Calculations with PBE, run in VASP 6.6.1, provide the mean nearest-neighbour distance, elastic constant C33, elastic constant C11 and elastic constant C12 of the 9 crystals that contain iron below.

\begin{tabular}{lrrrrr}
\hline
crystal & structure & mean nearest-neighbour distance (Å) & C33 (GPa) & C11 (GPa) & C12 (GPa) \\
\hline
AlFe2Co3 & P4/mmm & 2.453 & 268 & 260.14 & 140 \\
Fe3RuSi4 & R3 & 2.303 & 419 & 383.42 & 131 \\
ZnFeCo2 & P4/mmm & 2.452 & 177 & 221.49 & 140 \\
Fe2Ni9Pt & P-3m1 & 2.494 & 360 & 346.26 & 136 \\
FeO & R-3m & 2.145 & 347 & 228.92 & 116 \\
FeSi2 & P4/mmm & 2.349 & 455 & 327.31 & 83 \\
MnFeNi & I4mm & 2.443 & 297 & 394.02 & 57 \\
ZnAl3FeNi3 & P4mm & 2.483 & 215 & 214.22 & 137 \\
Fe3Co2Ni & P4/mmm & 2.457 & 205 & 210.08 & 179 \\
\hline
\end{tabular}

As a rule, the elastic constant C11 is lower where the elastic constant C12 is higher, with some exceptions. One exception involves Fe3RuSi4 and FeSi2. The elastic constant C12 of Fe3RuSi4 (131 GPa) exceeds that of FeSi2 (83 GPa), while its elastic constant C11 (383.42 GPa) is higher than that of FeSi2 (327.31 GPa). Another exception appears with FeO and Fe2Ni9Pt. Although Fe2Ni9Pt has the higher elastic constant C12, 136 GPa compared with 116 GPa for FeO, its elastic constant C11 of 346.26 GPa is higher than that of FeO, which is 228.92 GPa. Fe3Co2Ni shows the highest elastic constant C12 in the table, at 179 GPa, while MnFeNi shows the lowest elastic constant C12, at 57 GPa.